**Calculated minimum optical phonon frequency and formation energy across crystals that contain manganese**

Below are 10 crystals that contain manganese. For each one the table gives the minimum optical phonon frequency and formation energy, as calculated with SevenNet-l3i5 in SevenNet.

| crystal | structure | min. optical phonon at Γ (cm⁻¹) | formation energy (eV/atom) |
|---|---|---|---|
| Li2MnN2 | P-3m1 | 272.9 | -0.4714 |
| Mn6FeNi | Pm-3 | 136.3 | -0.0154 |
| Mn2ZnNi4Si | R-3m | 88.2 | -0.3109 |
| MnNiTe2 | R-3m | 86.2 | -0.0751 |
| MnCoCu3Pd3 | Pmm2 | 79.8 | -0.0501 |
| Ti3Mn3Sn2 | P-6m2 | 68.7 | -0.1662 |
| Mn2Ni4HgSi | R-3m | 68.7 | -0.1589 |
| MnAg2Sn | Heusler | 62.8 | 0.1189 |
| MnFeB8 | P2/m | 61.1 | -0.2555 |
| MnFe2NiB2 | Cmm2 | 56.9 | -0.3240 |

The table spans minimum optical phonon frequency values from 56.9 cm⁻¹ for MnFe2NiB2 up to 272.9 cm⁻¹ for Li2MnN2. For these crystals, formation energy and minimum optical phonon frequency do not follow each other in any clear way.